### Calculated mean nearest-neighbour distance and density of states near the Fermi level of crystals of space group P4mm that contain silver

The table below lists the mean nearest-neighbour distance and density of states near the Fermi level of 13 crystals of space group P4mm that contain silver, all calculated with PBEsol in GPAW.

| crystal | mean nearest-neighbour distance (Å) | DOS within 0.2 eV of the Fermi level (states/eV per atom) |
|---|---|---|
| Nb2CuAg | 2.727 | 0.9 |
| ZrAlCuAg | 2.669 | 0.6 |
| Al2CuAg | 2.667 | 0.4 |
| Ti2CuAg | 2.662 | 0.6 |
| TaAlCuAg | 2.638 | 0.3 |
| NbAlCuAg | 2.637 | 0.3 |
| Ti2Ta2Cu5Ag | 2.616 | 0.7 |
| Ti2Cu5AgW2 | 2.582 | 0.5 |
| CoAg | 2.574 | 1.0 |
| AlAg2Pt2As | 2.553 | 0.5 |
| Cu2AgPt | 2.550 | 0.3 |
| NiCu2Ag | 2.509 | 0.5 |
| Co2AgPd2Si5 | 2.502 | 0.5 |

Knowing the density of states near the Fermi level of a crystal here tells us little about its mean nearest-neighbour distance, since the two do not appear to be related in any clear way. Of the crystals in the table, Nb2CuAg has the largest mean nearest-neighbour distance, at 2.727 Å, and Co2AgPd2Si5 the smallest, at 2.502 Å.

These results say nothing about whether the crystals can all be made. Some of them exist only on paper.